Using Quantum ESPRESSO with PBEsol, the formation energy and mean nearest-neighbour distance were calculated for each of 11 crystals of space group Cm, and the table records the results.

| crystal | formation energy (eV/atom) | mean nearest-neighbour distance (Å) |
|---|---|---|
| CdSiO3 | -1.93 | 1.80 |
| HfCd2SiO6 | -2.18 | 1.95 |
| HfWN2 | -1.01 | 2.19 |
| Zr2Hf2CN3 | -1.76 | 2.26 |
| Al2GaInSbAsP2 | -0.25 | 2.46 |
| MnCdSeS | -0.45 | 2.46 |
| FeCoNi4Pt3 | -0.11 | 2.52 |
| In2AsP | -0.19 | 2.57 |
| Ge2Sn2SeS3 | -0.36 | 2.68 |
| Cd2TeSe | -0.45 | 2.69 |
| HfTi3ZnAu | -0.27 | 2.76 |

At one end of the range stood HfTi3ZnAu, with a mean nearest-neighbour distance of 2.76 Å, the largest mean nearest-neighbour distance in the table. At the other end stood CdSiO3, with 1.80 Å. The table showed a tendency for the mean nearest-neighbour distance to be larger in crystals whose formation energy was higher. One exception was Al2GaInSbAsP2. Its formation energy of -0.25 eV/atom was higher than the -0.45 eV/atom of Cd2TeSe, but its mean nearest-neighbour distance of 2.46 Å was smaller than the 2.69 Å of Cd2TeSe.